The following table gathers calculated formation energy, elastic constant C12 and elastic constant C13 for 11 crystals that contain silicon. The calculations were performed in UPET at the PET-MAD-S 1.6 level.

```
crystal            formation energy (eV/atom)  C12 (GPa)  C13 (GPa)
CdSiBi2 (P3m1)                           0.27       39.4      25.58
Si5Ge5Sn2C2 (R3m)                        0.34       52.4      44.20
Zr4AlSiN2 (P-6m2)                       −1.24       82.5      95.42
Ti2Si3C5 (R3m)                          −0.25       91.7      97.07
Si6SnC7 (R3m)                           −0.09      104.4      58.96
W2MoSi3Ge3 (I4mm)                       −0.14      109.8      80.54
HfSi4C5 (P3m1)                          −0.22      113.1      81.88
HfTa2SiC4 (P3m1)                        −0.20      117.7     149.20
WMoSiB (P3m1)                           −0.14      134.2     188.00
Nb4Si2CN (P-3m1)                        −0.70      141.8     173.37
HfSi5N8 (I-4)                           −1.20      246.2     189.92
```

The formation energy ranges from −1.24 eV/atom for Zr4AlSiN2 to 0.34 eV/atom for Si5Ge5Sn2C2. The elastic constant C13 and the formation energy broadly move in opposite directions: where the one is higher, the other is usually lower. Compare WMoSiB with Zr4AlSiN2. With 188.00 GPa against 95.42 GPa, WMoSiB has a higher elastic constant C13, yet its formation energy of −0.14 eV/atom is higher than the −1.24 eV/atom of Zr4AlSiN2. It should be borne in mind that such calculations say nothing about whether every one of these crystals can be synthesised. Some are purely hypothetical.